Here we collect 6 elemental crystals and their density and volume per atom. Every value was calculated with revPBE+D3, using VASP.

| crystal | structure | density (g/cm³) | volume per atom (Å³) |
|---|---|---|---|
| Mg | hcp | 1.8 | 22.75 |
| Be | fcc | 2.0 | 7.30 |
| Si | P6/mmm | 3.2 | 14.68 |
| Eu | bcc | 5.5 | 45.92 |
| V | bcc | 6.7 | 12.62 |
| Au | fcc | 18.8 | 17.40 |

For these crystals, knowing the density tells you little about the volume per atom. Density in g/cm³ is 1.6605 times the mean atomic mass in u divided by the volume per atom in Å³. Eu comes out with the largest volume per atom, at 45.92 Å³, while Be has the smallest volume per atom, at 7.30 Å³.